For 6 crystals that contain antimony, we calculated the volume per atom and band gap with HSE06, using the unnamed code, and gathered the results in the table. The average atomic mass comes from the chemical formula rather than from the calculations.

| crystal | volume per atom (Å³) | mean atomic mass (u) | band gap (eV) |
|---|---|---|---|
| Li9BiSb2 (Immm) | 17.684 | 42.9 | 1.04 |
| Zn2Sn2Sb3P (C2) | 29.205 | 95.6 | 0.58 |
| ZnSnSb2 (I-42d) | 31.718 | 106.9 | 0.50 |
| AlSb (rock salt) | 23.225 | 74.4 | 0.00 |
| Al4Sb3As (Pm-3m) | 22.048 | 68.5 | 0.00 |
| In6Sb3PN2 (Cm) | 26.301 | 92.8 | 0.00 |

Put the crystals in order of mean atomic mass, and they are also in order of volume per atom, with no exceptions. ZnSnSb2 has the largest volume per atom in the table, at 31.718 Å³, and Li9BiSb2 the smallest, at 17.684 Å³.